Calculated values for crystals of two elements, Fermi velocity and density of states near the Fermi level

For 20 crystals of two elements we calculated the Fermi velocity and density of states near the Fermi level with r2SCAN, using VASP. The results are collected in the table below. Before these calculations, all structures had been relaxed with PBEsol. Unlike the other columns, the mean atomic mass needs no calculation, since the formula alone determines it.

```
crystal             mean Fermi velocity (×10⁵ m/s)  mean atomic mass (u)  DOS within 0.2 eV of the Fermi level (states/eV per atom)
TiAu2 (I4/mmm)                                3.15                   147                                                       0.45
Hf2Zn (I4/mmm)                                4.43                   141                                                       0.63
Ag3Au (Pmm2)                                 12.11                   130                                                       0.24
SbTe (P6_3/mmc)                               5.44                   125                                                       0.66
PtRu3 (Cu3Au type)                            6.41                   125                                                       0.94
WP (WC type)                                  7.25                   107                                                       0.35
NbMo2 (Fmmm)                                  8.34                    95                                                       0.50
ScNb3 (P2/m)                                  3.15                    81                                                       1.26
Ni2Pd (Immm)                                  2.92                    75                                                       1.27
Ni3Sb (Cu3Au type)                            2.79                    74                                                       0.84
Al3Pt (C2/m)                                  8.48                    69                                                       0.31
ZnGa3 (Cu3Au type)                           16.50                    69                                                       0.30
CrSe (NiAs type)                              3.77                    65                                                       0.46
TiGa3 (I4/mmm)                                5.98                    64                                                       0.33
CoCu (CsCl type)                              3.52                    61                                                       0.83
CrNi3 (P-6m2)                                 2.84                    57                                                       1.18
Fe3Ni (Fm-3m)                                 3.37                    57                                                       0.69
MnSi (zinc blende)                            5.77                    42                                                       0.47
ScAl (CsCl type)                              5.07                    36                                                       0.36
FeN (zinc blende)                             4.14                    35                                                       0.54
```

The highest density of states near the Fermi level in the table belongs to Ni2Pd, and the lowest density of states near the Fermi level belongs to Ag3Au. The table shows an inverse tendency between density of states near the Fermi level and Fermi velocity. A higher density of states near the Fermi level mostly comes with a lower Fermi velocity.

PtRu3 and TiAu2 go against this tendency. The density of states near the Fermi level of PtRu3 (0.94 states/eV per atom) is higher than that of TiAu2 (0.45 states/eV per atom), yet its Fermi velocity (6.41 ×10⁵ m/s) is higher than the Fermi velocity of TiAu2 (3.15 ×10⁵ m/s). The 4 crystals that contain nickel have a mean density of states near the Fermi level of 0.99 states/eV per atom. The others average 0.54 states/eV per atom.